Computed density and volume per atom for crystals that contain nitrogen

Below are 11 crystals that contain nitrogen with their density and volume per atom. The values come from calculations with SevenNet-0, run in SevenNet. The mean atomic mass was not calculated with the other values. It is taken from the formula.

| crystal | density (g/cm³) | volume per atom (Å³) | mean atomic mass (u) |
|---|---|---|---|
| TaW2N3 (P-62c) | 15.25 | 10.72 | 98.4 |
| PdCu3N (Pm-3m) | 8.85 | 11.67 | 62.2 |
| HfTiNb2N4 (P2/m) | 8.94 | 10.88 | 58.5 |
| ZrNbMo2N4 (P4/mmm) | 8.22 | 10.91 | 54.0 |
| HfTiCrN3 (P3m1) | 8.62 | 10.29 | 53.4 |
| Cr3GaN (Pm-3m) | 7.10 | 11.21 | 47.9 |
| Cd2SiGeN4 (Pc) | 6.16 | 12.87 | 47.7 |
| SiGe4SnN8 (P1) | 5.47 | 11.92 | 39.2 |
| Ca3PN (Pm-3m) | 2.63 | 20.87 | 33.0 |
| CrN (rock salt) | 6.10 | 8.98 | 33.0 |
| Mg3AsN (Pm-3m) | 3.52 | 15.29 | 32.4 |

- In general, the higher the mean atomic mass, the higher the density.
- Compare PdCu3N and HfTiNb2N4. The mean atomic mass is higher for PdCu3N (62.2 u) than for HfTiNb2N4 (58.5 u). The density is lower for PdCu3N (8.85 g/cm³) than for HfTiNb2N4 (8.94 g/cm³).
- To get the density, divide the mean atomic mass in u by the volume per atom in Å³. Then multiply by 1.6605. The result is in g/cm³.